**Calculated band gaps of crystals that contain mercury**

The table below lists the band gaps of 7 crystals that contain mercury, calculated at the TASK level with GPAW 26.7.0. Structural relaxation was carried out separately, with PBE, prior to these calculations. Unlike the other columns, the mean atomic mass is fixed by the formula and not calculated.

| crystal | structure | mean atomic mass (u) | band gap (eV) |
|---|---|---|---|
| Zn3HgS4 | Cm | 65.6 | 2.4 |
| ZnHgS2 | P6_3mc | 82.5 | 1.5 |
| ZnBe2Cd4HgSe8 | Cm | 85.3 | 1.8 |
| BeCd2HgSe4 | Pm | 93.8 | 1.4 |
| HgCdSe2 | P3m1 | 117.7 | 0.7 |
| Zn2Hg2Te3Se | Pmm2 | 124.2 | 0.8 |
| HgTe | zinc blende | 164.1 | 0.0 |

Of the crystals listed, Zn3HgS4 has the largest band gap (2.4 eV) and HgTe the smallest (0.0 eV). On the whole, crystals with a larger band gap have a lower mean atomic mass. Compare ZnBe2Cd4HgSe8 with ZnHgS2: band gap 1.8 eV against 1.5 eV, mean atomic mass 85.3 u against 82.5 u. Here the larger band gap comes with a higher mean atomic mass, contrary to the tendency. Averaged over the 4 crystals that contain zinc, the band gap is 1.6 eV. For the others the mean is 0.7 eV.

It should be borne in mind that some of these crystals exist only on paper, and the calculations do not establish whether all of them can be made.